**Computed values for crystals of space group R3m: density, transverse speed of sound and bulk modulus**

The table lists the density, transverse speed of sound and bulk modulus of 8 crystals of space group R3m, calculated with optB88-vdW in SIESTA.

```
crystal,density (g/cm³),transverse speed of sound (km/s),bulk modulus (GPa)
ZnTe,5.510,2.0,53.2
ZnSe,5.144,2.2,65.9
VCu3SeS3,4.273,2.4,45.1
GaInSbP,4.908,2.4,51.2
InBSbP,5.072,2.9,67.7
GaBAsP,4.352,3.9,90.2
GaBN2,5.062,5.0,225.0
AlBP2,2.487,5.3,100.6
```

The highest transverse speed of sound belongs to AlBP2, at 5.3 km/s. The lowest transverse speed of sound belongs to ZnTe, at 2.0 km/s. Crystals with a higher transverse speed of sound tend to have a higher bulk modulus as well, though not without exception. Compare VCu3SeS3 with ZnTe: the transverse speed of sound is higher for VCu3SeS3 (2.4 km/s) than for ZnTe (2.0 km/s), while the bulk modulus of VCu3SeS3 (45.1 GPa) is lower than that of ZnTe (53.2 GPa). This is an exception to the tendency. If we take only the 4 crystals that contain boron, the mean transverse speed of sound is 4.3 km/s. The crystals outside this group give a mean of 2.2 km/s.